## Maximum zone-centre phonon frequency without LO shift and density of crystals that contain hafnium

For 12 crystals that contain hafnium, this entry gives maximum zone-centre phonon frequency without LO shift and density as obtained from r2SCAN calculations in VASP. Only the formula is needed for the mean atomic mass, which is therefore not a result of the calculations.

```json
[
  {"crystal": "Ba2HfPbO6 (Fm-3m)", "max. phonon at Γ, no LO shift (cm⁻¹)": 765.98, "mean atomic mass (u)": 75.6, "density (g/cm³)": 8.337},
  {"crystal": "HfPtSn (half-Heusler)", "max. phonon at Γ, no LO shift (cm⁻¹)": 172.61, "mean atomic mass (u)": 164.1, "density (g/cm³)": 12.842},
  {"crystal": "Hf2Pd (I4/mmm)", "max. phonon at Γ, no LO shift (cm⁻¹)": 174.70, "mean atomic mass (u)": 154.5, "density (g/cm³)": 13.385},
  {"crystal": "HfTa3C4 (Pm-3m)", "max. phonon at Γ, no LO shift (cm⁻¹)": 656.32, "mean atomic mass (u)": 96.2, "density (g/cm³)": 13.992},
  {"crystal": "HfS2 (Pca2_1)", "max. phonon at Γ, no LO shift (cm⁻¹)": 387.54, "mean atomic mass (u)": 80.9, "density (g/cm³)": 6.842},
  {"crystal": "HfOs (CsCl type)", "max. phonon at Γ, no LO shift (cm⁻¹)": 154.25, "mean atomic mass (u)": 184.4, "density (g/cm³)": 18.006},
  {"crystal": "HfRh3 (Cu3Au type)", "max. phonon at Γ, no LO shift (cm⁻¹)": 210.15, "mean atomic mass (u)": 121.8, "density (g/cm³)": 13.507},
  {"crystal": "HfSiO4 (F-43m)", "max. phonon at Γ, no LO shift (cm⁻¹)": 1095.23, "mean atomic mass (u)": 45.1, "density (g/cm³)": 3.278},
  {"crystal": "HfCo2 (cubic Laves)", "max. phonon at Γ, no LO shift (cm⁻¹)": 324.05, "mean atomic mass (u)": 98.8, "density (g/cm³)": 12.584},
  {"crystal": "HfO2 (P4_2/nmc)", "max. phonon at Γ, no LO shift (cm⁻¹)": 687.26, "mean atomic mass (u)": 70.2, "density (g/cm³)": 10.661},
  {"crystal": "ZrHf2O6 (Immm)", "max. phonon at Γ, no LO shift (cm⁻¹)": 675.34, "mean atomic mass (u)": 60.5, "density (g/cm³)": 9.339},
  {"crystal": "HfO2 (I4_1/amd)", "max. phonon at Γ, no LO shift (cm⁻¹)": 666.47, "mean atomic mass (u)": 70.2, "density (g/cm³)": 8.436}
]
```

In most cases, a crystal whose mean atomic mass is higher has a lower maximum zone-centre phonon frequency without LO shift. Ba2HfPbO6 runs against this tendency: its mean atomic mass of 75.6 u is higher than that of ZrHf2O6 (60.5 u), yet its maximum zone-centre phonon frequency without LO shift, 765.98 cm⁻¹, is higher than the 675.34 cm⁻¹ of ZrHf2O6. In this set the maximum zone-centre phonon frequency without LO shift is highest for HfSiO4 (1095.23 cm⁻¹) and lowest for HfOs (154.25 cm⁻¹).